Calculated minimum optical phonon frequency, effective electron mass, volume per atom and formation energy of crystals of space group I4/mcm

The table below lists the minimum optical phonon frequency, effective electron mass, volume per atom and formation energy of 13 crystals of space group I4/mcm, calculated with PBE in VASP 6.6.1.

| crystal | min. optical phonon at Γ (cm⁻¹) | electron mass (mₑ) | volume per atom (Å³) | formation energy (eV/atom) |
|---|---|---|---|---|
| KInTe2 | 47.41 | 0.295 | 36.24 | -0.7043 |
| RbInTe2 | 43.92 | 0.324 | 38.67 | -0.7115 |
| NaInTe2 | 37.04 | 0.228 | 32.20 | -0.5767 |
| SrSnO3 | -90.43 | 0.286 | 13.76 | -2.2121 |
| SrTiO3 | -132.31 | 0.612 | 12.23 | -3.1620 |
| LiInTe2 | -132.93 | 0.214 | 29.91 | -0.4869 |
| LaScO3 | -164.60 | 0.885 | 13.44 | -3.4876 |
| YAlO3 | -174.53 | 0.654 | 10.30 | -3.2871 |
| LaLuO3 | -206.37 | 0.991 | 14.65 | -3.4675 |
| MgTiO3 | -254.53 | 0.808 | 10.64 | -2.7288 |
| AlInO3 | -261.94 | 0.204 | 10.27 | -2.1019 |
| MgHfO3 | -275.66 | 0.324 | 12.40 | -2.8868 |
| ScAlO3 | -281.64 | 1.249 | 9.62 | -3.0816 |

In general, a larger volume per atom is accompanied by a higher minimum optical phonon frequency. One departure from the trend involves LaLuO3 and SrTiO3: LaLuO3 has the larger volume per atom of the two (14.65 Å³ versus 12.23 Å³) but the lower minimum optical phonon frequency (-206.37 cm⁻¹ versus -132.31 cm⁻¹). Those 4 crystals that contain tellurium show a mean minimum optical phonon frequency of -1.14 cm⁻¹, whereas the others show -204.67 cm⁻¹. The minimum optical phonon frequency is highest for KInTe2 (47.41 cm⁻¹) and lowest for ScAlO3 (-281.64 cm⁻¹). Down the group, the minimum optical phonon frequency does not change monotonically: LiInTe2 -132.93 cm⁻¹, NaInTe2 37.04 cm⁻¹, KInTe2 47.41 cm⁻¹, RbInTe2 43.92 cm⁻¹.

Where a phonon frequency in the table is negative, it stands for an imaginary frequency. This implies that the structure is unstable in the form in which it was computed.